### Crystals of space group R3m compared by density and volume per atom

For this comparison I took 9 crystals of space group R3m and calculated their density and volume per atom with LDA, using SIESTA. The mean atomic mass is not a result of the calculations. I read it off the formula.

| crystal | density (g/cm³) | volume per atom (Å³) | mean atomic mass (u) |
|---|---|---|---|
| Mg2Zn3O5 | 4.7 | 11.50 | 32 |
| TaVMo2O11 | 4.7 | 14.11 | 40 |
| Si6Ge3PbC4 | 5.2 | 14.60 | 46 |
| Ta2Si3Sn2C3 | 8.1 | 14.84 | 72 |
| GaAlP2 | 3.3 | 20.11 | 40 |
| Ga2Ge3Te6 | 6.5 | 25.95 | 102 |
| InCdSbS | 5.4 | 29.08 | 95 |
| Mg5Te4S | 3.6 | 30.27 | 66 |
| Bi3SbTe6 | 7.7 | 32.72 | 151 |

If I sort the table by volume per atom, Bi3SbTe6 comes out on top at 32.72 Å³ and Mg2Zn3O5 at the bottom at 11.50 Å³. I see a general tendency for the mean atomic mass to be higher when the volume per atom is larger. It is a tendency, not a law.

Mg5Te4S and Ga2Ge3Te6 break the pattern. With 30.27 Å³, Mg5Te4S has the larger volume per atom (against 25.95 Å³ for Ga2Ge3Te6), while its mean atomic mass of 66 u is lower than the 102 u of Ga2Ge3Te6. Splitting the table in two, I get a mean volume per atom of 29.65 Å³ for the 3 crystals that contain tellurium and of 17.37 Å³ for the rest.